The table below lists the band gaps of 7 crystals of space group P2_1 that contain oxygen, as calculated with PBEsol in Quantum ESPRESSO 7.5. Unlike the other columns, the mean atomic mass is not calculated but taken from the formula.

| crystal | band gap (eV) | mean atomic mass (u) |
|---|---|---|
| SiCO4 | 6.28 | 17 |
| CaLiSiHO4 | 4.93 | 18 |
| TiGeO4 | 4.01 | 31 |
| CrWO6 | 1.25 | 41 |
| HfVO4 | 0.00 | 49 |
| HfNbO4 | 0.00 | 56 |
| ZrHf3O8 | 3.81 | 63 |

In general, a higher mean atomic mass goes together with a smaller band gap. Not every pair follows this pattern. For ZrHf3O8 the mean atomic mass is 63 u and for HfVO4 it is 49 u, so ZrHf3O8 has the higher mean atomic mass, yet the band gap of ZrHf3O8, 3.81 eV, is larger than the 0.00 eV of HfVO4. The 3 crystals that contain hafnium have a mean band gap of 1.27 eV, while the others have one of 4.12 eV.